This table brings together 14 crystals of two elements and reports their formation energy and volume per atom, which we compute with HSE06 in the unnamed plane-wave code.

```
crystal     structure  formation energy (eV/atom)  volume per atom (Å³)
VCu3             Pmmn                        0.27                  12.1
Cu7Ge           Fm-3m                       -0.01                  12.3
Mo3Si           Pm-3n                       -0.34                  14.3
Pt2Si           P-62m                       -0.81                  14.4
IrGe             Pnma                       -0.45                  15.3
W3As4          I4/mmm                        0.18                  15.7
NbMo3           Fm-3m                       -0.09                  15.9
NbMo2     cubic Laves                        0.10                  16.9
Ta5Nb            R-3m                        0.06                  18.5
In2Rh          I4/mcm                       -0.51                  20.2
CuSn2          I4/mcm                        0.07                  21.0
Zn2Sn    antifluorite                        0.13                  22.0
SrS3             Aea2                       -1.13                  25.4
PbSe2           Fd-3m                       -0.02                  29.7
```

The formation energy varies from crystal to crystal without any evident link to the volume per atom. VCu3 has the highest formation energy in the table, 0.27 eV/atom, and SrS3 the lowest, -1.13 eV/atom.